### Table of mean nearest-neighbour distance, effective electron mass and bulk modulus for crystals of four elements

This table lists the mean nearest-neighbour distance, effective electron mass and bulk modulus of 9 crystals of four elements, calculated with LDA in the unnamed code.

| crystal | structure | mean nearest-neighbour distance (Å) | electron mass (mₑ) | bulk modulus (GPa) |
|---|---|---|---|---|
| Li3PSe3S | Cm | 2.231 | 1.10 | 33.55 |
| CsRb2TaO8 | I-42m | 1.845 | 1.10 | 42.16 |
| Mg4ZnCdSe6 | P3m1 | 2.514 | 0.14 | 54.25 |
| Mg3Zn2CdSe6 | P3m1 | 2.482 | 0.12 | 57.07 |
| LiBiSO | P4/nmm | 2.339 | 0.26 | 79.40 |
| SiGe3N4O2 | P1 | 1.721 | 0.39 | 90.30 |
| HfSnPb2O6 | C2/m | 2.152 | 0.31 | 179.27 |
| Ca2HfSnO6 | C2/m | 2.090 | 0.53 | 180.51 |
| Sc2AlInN4 | Pmmm | 2.133 | 0.26 | 223.33 |

On the whole, a larger effective electron mass goes along with a smaller mean nearest-neighbour distance in this table. Not every pair fits. The effective electron mass of Li3PSe3S is larger than that of SiGe3N4O2 (1.10 mₑ against 0.39 mₑ), and still the mean nearest-neighbour distance of Li3PSe3S is larger (2.231 Å against 1.721 Å).